**Poisson's ratio and mean nearest-neighbour distance of crystals with the fcc structure**

The Poisson's ratio and mean nearest-neighbour distance of 9 crystals with the fcc structure were calculated with r2SCAN in the unnamed code, and the results are collected in the following table.

```
crystal  Poisson's ratio  mean nearest-neighbour distance (Å)
Ac                0.3055                                 4.03
La                0.2930                                 3.73
Th                0.2036                                 3.56
Zr                0.3310                                 3.21
Ti                0.3405                                 2.91
Ag                0.3694                                 2.90
Pd                0.3925                                 2.76
Tc                0.3036                                 2.72
Ru                0.2470                                 2.68
```

The Poisson's ratio does not follow the mean nearest-neighbour distance in any obvious way here. Although the mean nearest-neighbour distance of Pd (2.76 Å) is close to that of Tc (2.72 Å), the two crystals differ clearly in Poisson's ratio, with 0.3925 and 0.3036.